### Minimum direct gap and mean nearest-neighbour distance of films that contain barium from calculation

Calculations with r2SCAN+D3(BJ) in the unnamed code provided the minimum direct gap and mean nearest-neighbour distance of the 7 films that contain barium listed here.

```
crystal        crystal structure    film  minimum direct gap (eV)  mean nearest-neighbour distance (Å)
BaAgBi(11-20)           P6_3/mmc   9.8 Å                     0.56                                3.013
BaSe2(010)                  C2/c  12.0 Å                     0.97                                2.686
Ba2HfSe4(100)             I4/mmm  12.8 Å                     1.25                                2.771
BaCdPF(100)               P4/nmm   8.7 Å                     1.43                                2.563
BaTiS4(001)                 C2/c   5.6 Å                     1.83                                2.307
BaBiClO2(100)               Cmcm  11.6 Å                     2.29                                2.432
Ba3MoO6(010)                C2/m   6.0 Å                     2.94                                2.109
```

Crystals with a larger minimum direct gap mostly have a smaller mean nearest-neighbour distance. Ba2HfSe4(100) and BaSe2(010) run against this tendency. The minimum direct gap is 1.25 eV for Ba2HfSe4(100) and 0.97 eV for BaSe2(010), but the mean nearest-neighbour distance of Ba2HfSe4(100), 2.771 Å, is larger than that of BaSe2(010), 2.686 Å. Of the crystals listed, BaAgBi(11-20) has the largest mean nearest-neighbour distance (3.013 Å) and Ba3MoO6(010) the smallest (2.109 Å).